Change in volume per atom, distance to the site's neighbours and substitution energy in aluminium-doped crystals, calculated values

Below are 15 aluminium-doped crystals. The columns give their change in volume per atom, distance to the site's neighbours and substitution energy. These values come from PET-OMat-S calculations in UPET 0.3.1.

```
crystal	crystal structure	defect	change in volume (%)	mean distance to neighbours (Å)	substitution energy (eV)
Mg4GaBi	R-3m	Al-doped, cell of 24 atoms	-0.66	3.088	0.473
Mo3Si	Pm-3n	Al-doped, cell of 32 atoms	0.41	2.759	0.345
CdPb3Se4	R-3m	Al-doped, cell of 32 atoms	-0.90	2.697	0.240
W3Si5Ge	Fmm2	Al-doped, cell of 27 atoms	0.53	2.671	0.063
Ga2Pt	antifluorite	Al-doped, cell of 24 atoms	-0.39	2.574	-0.514
Fe2CoNi	Pmm2	Al-doped, cell of 24 atoms	-0.52	2.544	-0.774
Zn2CdSe3	P3m1	Al-doped, cell of 24 atoms	1.09	2.478	0.359
Si7C	R3	Al-doped, cell of 32 atoms	3.48	2.477	-0.539
NiCu2	fluorite	Al-doped, cell of 24 atoms	1.33	2.419	-0.939
Si6GeC5	Pmm2	Al-doped, cell of 48 atoms	0.65	2.020	-0.052
SiC	P6_3mc	Al-doped, cell of 48 atoms	0.83	1.986	1.402
HfGeO4	Cmmm	Al-doped, cell of 24 atoms	-0.10	1.972	-1.782
Sn3N4	P6_3/m	Al-doped, cell of 28 atoms	-2.40	1.902	-1.987
RbZnF3	cubic perovskite	Al-doped, cell of 40 atoms	-0.31	1.860	-3.061
MgZnSiO4	I2_12_12_1	Al-doped, cell of 28 atoms	-0.43	1.813	-1.377
```

The distance to the site's neighbours mostly grows with the substitution energy. A few crystals may break this pattern. Compare Al-doped SiC with Al-doped Ga2Pt. The substitution energy is higher for Al-doped SiC, at 1.402 eV against -0.514 eV. The distance to the site's neighbours of Al-doped SiC, 1.986 Å, is nevertheless smaller than that of Al-doped Ga2Pt, 2.574 Å. Al-doped Zn2CdSe3 and Al-doped W3Si5Ge are also an exception. Al-doped Zn2CdSe3 has the higher substitution energy, with 0.359 eV against 0.063 eV. Yet its distance to the site's neighbours is smaller, with 2.478 Å against 2.671 Å. Of all crystals here, Al-doped SiC has the highest substitution energy. Its value is 1.402 eV. The lowest substitution energy is that of Al-doped RbZnF3, at -3.061 eV. Each defect is neutral. Its energy assumes that atoms come from or go to the pure elements.